This table covers 20 films that contain germanium. For each of them it gives the band gap, ionisation energy and electron affinity. The values come from LDA calculations run in GPAW. Structures were not relaxed in this step. They had been relaxed beforehand with PBEsol.

```
crystal              crystal structure                     film  band gap (eV)  ionisation energy (eV)  electron affinity (eV)
Cd3Hg2Ge5N10(11-20)                  –   8 Å, Hg at the surface          0.326                    5.70                     5.4
Ge2SnPb3Te6(110)                     –  10 Å, Ge at the surface          0.381                    4.80                     4.4
GeSnTe2(11-20)                    C2/m                    8.6 Å          0.442                    4.54                     4.1
Cd3Ge5Pb2N10(11-20)                  –   8 Å, Pb at the surface          0.503                    4.95                     4.4
ZnTl2GeSe4(100)                  I-42m                   11.9 Å          0.518                    5.74                     5.2
Si5Ge(010)                        Imm2         17.4 Å, H-capped          0.717                    4.65                     3.9
SiGe(110)                  zinc blende         17.7 Å, H-capped          0.731                    4.52                     3.8
GeS(11-20)                         R3m                    5.6 Å          0.754                    4.93                     4.2
GeSnO4(010)                       Cmmm                   16.4 Å          0.800                    7.62                     6.8
MgGeN2(11-20)                     P3m1                    9.6 Å          0.840                    5.12                     4.3
Ge5Te2Se2S(010)                     Cm                    4.0 Å          0.903                    5.03                     4.1
Si3GeSn2(100)                     Imm2          6.2 Å, H-capped          0.974                    4.74                     3.8
Si3Ge(11-20)                       R3m          7.8 Å, H-capped          1.091                    4.77                     3.7
BeGeAsP(11-20)                     R3m                    3.8 Å          1.142                    5.64                     4.5
ZnGeN2(100)                     Pna2_1                    8.2 Å          1.195                    5.91                     4.7
GeSn(10-10)                   wurtzite          3.7 Å, H-capped          1.240                    4.97                     3.7
Ge3Sn(11-20)                      P3m1          6.2 Å, H-capped          1.738                    4.96                     3.2
Ge2N2O(010)                     Cmc2_1                   11.6 Å          1.901                    6.79                     4.9
GeO2(001)                       rutile                    5.8 Å          2.255                    8.43                     6.2
SiGeO4(110)                     I4_1md                    8.6 Å          2.911                    8.72                     5.8
```

Where the ionisation energy is higher, the electron affinity is mostly larger too. Ge3Sn(11-20) and GeSnTe2(11-20) go against this tendency. Ge3Sn(11-20) has the higher ionisation energy, 4.96 eV against 4.54 eV. Yet its electron affinity is smaller, 3.2 eV against 4.1 eV.

A further counterexample is Ge5Te2Se2S(010) compared with Ge2SnPb3Te6(110). The ionisation energy of Ge5Te2Se2S(010) is 5.03 eV. The ionisation energy of Ge2SnPb3Te6(110) is 4.80 eV. Even so, the electron affinity of Ge5Te2Se2S(010) is smaller: 4.1 eV for Ge5Te2Se2S(010) against 4.4 eV for Ge2SnPb3Te6(110). Taken together, the 4 crystals that contain oxygen average 7.89 eV in ionisation energy. The remaining crystals average 5.06 eV. SiGeO4(110) has the highest ionisation energy of the table, 8.72 eV. SiGe(110) has the lowest, 4.52 eV.